The following 8 crystals that contain selenium were calculated with LDA in VASP, and the table gives their effective electron mass, minimum direct gap and effective hole mass. The input structures were relaxed with PBE+D3(BJ) prior to this work. Mean atomic masses follow from the formula of each crystal and are not results of the calculations.

```
crystal      structure  electron mass (mₑ)  minimum direct gap (eV)  mean atomic mass (u)  hole mass (mₑ)
GaSe             P-6m2                 0.1                    0.544                    74             0.2
GaSe            P6_3mc                 0.1                    0.581                    74             0.2
ScSb3Te4Se2         Pm                 0.3                    0.556                   108             0.1
ZnPbTeSe           R3m                 0.3                    0.988                   120             0.4
Sb4Se3SI4           Pm                 0.3                    1.289                   105             1.0
Sn3Se2S4          P3m1                 0.3                    1.017                    71             0.7
W4Te3Se5          P3m1                 0.4                    0.978                   126             1.0
HgPbTeSe        P6_3mc                 0.8                    0.604                   154             0.5
```

The minimum direct gap ranges from 0.544 eV for GaSe (P-6m2) to 1.289 eV for Sb4Se3SI4. The effective hole mass and the minimum direct gap broadly rise together: a larger effective hole mass usually comes with a larger minimum direct gap. The tendency does not hold for W4Te3Se5 compared with Sn3Se2S4. With a larger effective hole mass (1.0 mₑ, against 0.7 mₑ for Sn3Se2S4), W4Te3Se5 has a smaller minimum direct gap, 0.978 eV against 1.017 eV.